### Calculated volume per atom, band gap and density for crystals that contain arsenic

Let's look at 13 crystals that contain arsenic. We use GPAW 26.7.0 with rSCAN to calculate their volume per atom, band gap and density, and the table sums them up.

| crystal | structure | volume per atom (Å³) | band gap (eV) | density (g/cm³) |
|---|---|---|---|---|
| Ta2AsP | Imm2 | 16.527 | 0.000 | 11.750 |
| TiWAs2 | Imm2 | 16.363 | 0.000 | 9.680 |
| NbAs | I4_1md | 17.498 | 0.000 | 7.963 |
| Nb2AsP | Imm2 | 16.679 | 0.000 | 7.261 |
| In4As3P | Amm2 | 27.622 | 0.264 | 5.373 |
| In6SbAs2P3 | P3m1 | 28.007 | 0.000 | 5.205 |
| In2AsP | R3m | 26.929 | 0.462 | 5.173 |
| AlAs | NiAs type | 18.065 | 0.000 | 4.684 |
| AlAs | rock salt | 18.173 | 0.000 | 4.656 |
| AlSbAs2 | P3m1 | 29.247 | 0.000 | 4.238 |
| AlGaAsP | Pmm2 | 21.671 | 1.600 | 3.881 |
| Al3As2P | Cmc2_1 | 22.050 | 2.153 | 3.285 |
| Ca3SbAs | Pm-3m | 32.864 | 0.882 | 3.203 |

The volume per atom runs from 16.363 Å³ for TiWAs2 up to 32.864 Å³ for Ca3SbAs. The table shows a clear tendency. Crystals whose volume per atom is larger mostly have a density that is lower. One exception shows up with In4As3P and AlAs (rock salt): In4As3P has the larger volume per atom (27.622 Å³ against 18.173 Å³), and still its density is higher, 5.373 g/cm³ against 4.656 g/cm³. The mean atomic mass settles it: 89 u for In4As3P and 51 u for AlAs (rock salt). Density divides that mass by the volume per atom, so even with more room per atom, In4As3P ends up the denser of the two. Another pair that doesn't fit is In6SbAs2P3 and AlGaAsP. If you put their numbers side by side, the volume per atom is 28.007 Å³ for In6SbAs2P3 and 21.671 Å³ for AlGaAsP, so In6SbAs2P3 has the larger volume per atom. The density, though, is 5.205 g/cm³ for In6SbAs2P3 and 3.881 g/cm³ for AlGaAsP, which makes it higher for In6SbAs2P3. In6SbAs2P3 has the larger volume per atom, yet it is the denser of the two. The reason is that its atoms are heavier on average, 88 u against 51 u for AlGaAsP. Density is mean atomic mass over volume per atom, so the heavier atoms more than make up for the extra room. Compare Ta2AsP and Nb2AsP. Their volume per atom is nearly equal (16.527 Å³ and 16.679 Å³), while their density is clearly apart (11.750 g/cm³ and 7.261 g/cm³).